**Crystals of space group R3m that contain tellurium: calculated volume per atom, lattice parameter c and minimum optical phonon frequency**

The table lists the volume per atom, lattice parameter c and minimum optical phonon frequency of 7 crystals of space group R3m that contain tellurium, as calculated with r2SCAN+D3(BJ) in the unnamed code.

| crystal | volume per atom (Å³) | c (Å) | min. optical phonon at Γ (cm⁻¹) |
|---|---|---|---|
| MoTeS | 21.082 | 19.52 | 165.05 |
| NbTe2 | 26.882 | 20.59 | 100.83 |
| ScSbTeSe2 | 27.120 | 29.20 | 48.68 |
| TiTe2 | 27.561 | 20.36 | 74.29 |
| InSbTeSe2 | 27.885 | 29.11 | 42.16 |
| In2TeSe | 32.621 | 25.95 | 37.22 |
| InTe | 35.957 | 26.72 | 34.53 |

A tendency is seen for the minimum optical phonon frequency to fall as the volume per atom rises: a larger volume per atom mostly goes with a lower minimum optical phonon frequency. Against the trend, a larger volume per atom is found for TiTe2 than for ScSbTeSe2 (27.561 Å³ and 27.120 Å³), whereas the minimum optical phonon frequency of TiTe2 is higher: 74.29 cm⁻¹, compared with 48.68 cm⁻¹. Among the crystals, 3 contain indium. Their mean minimum optical phonon frequency is 37.97 cm⁻¹, against 97.21 cm⁻¹ for the remainder.